**Films with (100) faces: computed work function, surface energy and mean nearest-neighbour distance**

For 7 films with (100) faces, the work function, surface energy and mean nearest-neighbour distance were calculated with r2SCAN using the unnamed code. The values are given below.

| crystal | crystal structure | film | work function (eV) | surface energy (J/m²) | mean nearest-neighbour distance (Å) |
|---|---|---|---|---|---|
| ThSbTe(100) | P4/nmm | 4.4 Å | 4.5 | 0.63 | 3.176 |
| ThGe2(100) | Cmmm | 6.0 Å | 4.0 | 1.11 | 2.758 |
| IrRu2(100) | Immm | 6.8 Å | 4.4 | 3.14 | 2.560 |
| AlCuAg(100) | I4mm | 7.9 Å | 4.1 | 1.44 | 2.548 |
| Ni3Te2(100) | P2_1/m | 12.2 Å | 4.4 | 0.29 | 2.500 |
| ThCoSi3(100) | I4mm | 12.4 Å | 3.9 | 1.41 | 2.402 |
| Ca2CuO3(100) | Immm | 9.7 Å | 3.1 | 1.58 | 2.011 |

Work function and mean nearest-neighbour distance follow each other loosely: the crystals with a larger work function are mostly those with a larger mean nearest-neighbour distance. An exception is found for Ni3Te2(100) and ThGe2(100): Ni3Te2(100) has the larger work function of the two (4.4 eV against 4.0 eV), yet its mean nearest-neighbour distance is smaller (2.500 Å against 2.758 Å). Of all entries, ThSbTe(100) has the largest work function, at 4.5 eV, while Ca2CuO3(100) has the smallest work function, at 3.1 eV.